The table lists ionisation energy and mean nearest-neighbour distance for 10 sheets that contain tellurium, calculated at the PBE+D3(BJ) level with GPAW 26.7.0.

| crystal | form | ionisation energy (eV) | mean nearest-neighbour distance (Å) |
|---|---|---|---|
| Y2Te2Se | single layer | 5.687 | 2.9617 |
| InTe | single layer | 5.463 | 2.8154 |
| Sb2TeSe2 | turned 180°, Se over Se | 5.241 | 2.8674 |
| GaTe | 2 layers | 4.907 | 2.5602 |
| BiSbTe3 | parallel, Te over Te | 4.878 | 3.0463 |
| BiSb3Te4Se2 | 2 layers | 4.842 | 2.9792 |
| WTeSe | single layer | 4.775 | 2.6042 |
| Sb2Te2Se | 3 layers | 4.646 | 2.9475 |
| PtTe2 | turned 180°, Te over Te | 4.546 | 2.6854 |
| MnBi2Te4 | turned 180°, Te over Te | 4.528 | 2.9616 |

Among these crystals, the largest mean nearest-neighbour distance belongs to BiSbTe3 and the smallest mean nearest-neighbour distance to GaTe. No clear link between mean nearest-neighbour distance and ionisation energy appears among these crystals. Similar mean nearest-neighbour distances (2.9617 Å for Y2Te2Se, 2.9616 Å for MnBi2Te4) come here with clearly different ionisation energies, 5.687 eV and 4.528 eV.